Crystals of the CsCl type, calculated density of states near the Fermi level and mean nearest-neighbour distance

I calculated the density of states near the Fermi level and mean nearest-neighbour distance for 7 crystals of the CsCl type with TPSS, using VASP 6.6.1, and list the results below.

```
crystal  DOS within 0.2 eV of the Fermi level (states/eV per atom)  mean nearest-neighbour distance (Å)
AgSn                                                           0.4                                3.048
PdSn                                                           0.5                                2.884
WMo                                                            0.5                                2.731
LiAg                                                           0.3                                2.709
AlPt                                                           0.3                                2.665
BeAu                                                           0.2                                2.555
TiFe                                                           0.3                                2.537
```

As a rule, a higher density of states near the Fermi level goes with a larger mean nearest-neighbour distance in this table, with some exceptions. WMo and AgSn go against this: WMo has the higher density of states near the Fermi level of the two (0.5 states/eV per atom against 0.4 states/eV per atom), yet its mean nearest-neighbour distance is smaller (2.731 Å against 3.048 Å). The mean nearest-neighbour distance is largest for AgSn and smallest for TiFe.